A survey of density of states near the Fermi level, outward shift of the neighbours and defect formation energy in nickel vacancies

The table summarizes PBE results from the unnamed code for the density of states near the Fermi level, outward shift of the neighbours and defect formation energy of 8 nickel vacancies.

| crystal | crystal structure | defect | DOS within 0.4 eV of the Fermi level (states/eV per atom) | mean outward shift of neighbours (Å) | defect formation energy (eV) |
|---|---|---|---|---|---|
| CoNi4Si10 | Immm | Ni vacancy (site 1 of 2), cell of 29 atoms | 0.28 | -0.114 | 2.5 |
| CoNi3Si8 | R-3m | Ni vacancy (site 1 of 2), cell of 35 atoms | 0.27 | -0.118 | 2.5 |
| Co2NiSi6 | I4/mmm | Ni vacancy, cell of 35 atoms | 0.27 | -0.083 | 2.4 |
| ZrNiRuSi2 | I-4m2 | Ni vacancy, cell of 24 atoms | 0.56 | -0.239 | 2.2 |
| Fe3Ni2 | C2/m | Ni vacancy, cell of 29 atoms | 0.95 | -0.022 | 1.8 |
| Fe2Ni3 | R-3m | Ni vacancy (next to 12 Ni), cell of 34 atoms | 1.21 | -0.017 | 1.6 |
| FeNi4 | I4/m | Ni vacancy, cell of 29 atoms | 1.16 | -0.027 | 1.5 |
| Fe4Co3Ni | Im-3m | Ni vacancy, cell of 31 atoms | 0.81 | -0.117 | 1.1 |

The 4 crystals that contain silicon have a mean defect formation energy of 2.4 eV, compared with 1.5 eV for the rest. The defect formation energy and the density of states near the Fermi level tend to run counter to each other, with a higher defect formation energy generally accompanied by a lower density of states near the Fermi level. Still, there are departures from the trend, such as the Ni vacancy in Fe2Ni3 and the Ni vacancy in Fe4Co3Ni. Here the Ni vacancy in Fe2Ni3 has the higher defect formation energy, at 1.6 eV against 1.1 eV, while its density of states near the Fermi level is higher, at 1.21 states/eV per atom against 0.81 states/eV per atom.